The entries in the table are the mean nearest-neighbour distance, density and band gap of 11 crystals that contain iodine, computed with PBE+D3(BJ) in GPAW 26.7.0.

<table>
<tr><th>crystal</th><th>structure</th><th>mean nearest-neighbour distance (Å)</th><th>density (g/cm³)</th><th>band gap (eV)</th></tr>
<tr><td>TaSbI</td><td>P3m1</td><td>2.806</td><td>9.247</td><td>0.000</td></tr>
<tr><td>NbBi2SbI2</td><td>P-6m2</td><td>3.068</td><td>8.633</td><td>0.000</td></tr>
<tr><td>AgHgIBr</td><td>P3m1</td><td>2.896</td><td>7.237</td><td>0.000</td></tr>
<tr><td>TlI3</td><td>I4/mmm</td><td>3.283</td><td>6.269</td><td>0.000</td></tr>
<tr><td>Ru2I3Br3</td><td>Amm2</td><td>2.583</td><td>5.948</td><td>0.000</td></tr>
<tr><td>CdI2</td><td>P-3m1</td><td>2.997</td><td>5.716</td><td>2.168</td></tr>
<tr><td>AgI</td><td>wurtzite</td><td>2.820</td><td>5.639</td><td>1.364</td></tr>
<tr><td>CrI2</td><td>P2_1</td><td>2.726</td><td>5.388</td><td>0.221</td></tr>
<tr><td>ZrHfI8</td><td>P2</td><td>2.774</td><td>5.364</td><td>1.756</td></tr>
<tr><td>HfI2F2</td><td>Cmmm</td><td>2.344</td><td>4.982</td><td>1.415</td></tr>
<tr><td>SbI3Cl2F6</td><td>P-1</td><td>2.098</td><td>3.733</td><td>1.565</td></tr>
</table>

If the crystals are compared in pairs, the one with the larger band gap mostly has the lower density. CdI2 and HfI2F2 go against this trend. CdI2 has the larger band gap of the two (2.168 eV against 1.415 eV), yet its density, 5.716 g/cm³, is higher than that of HfI2F2, 4.982 g/cm³.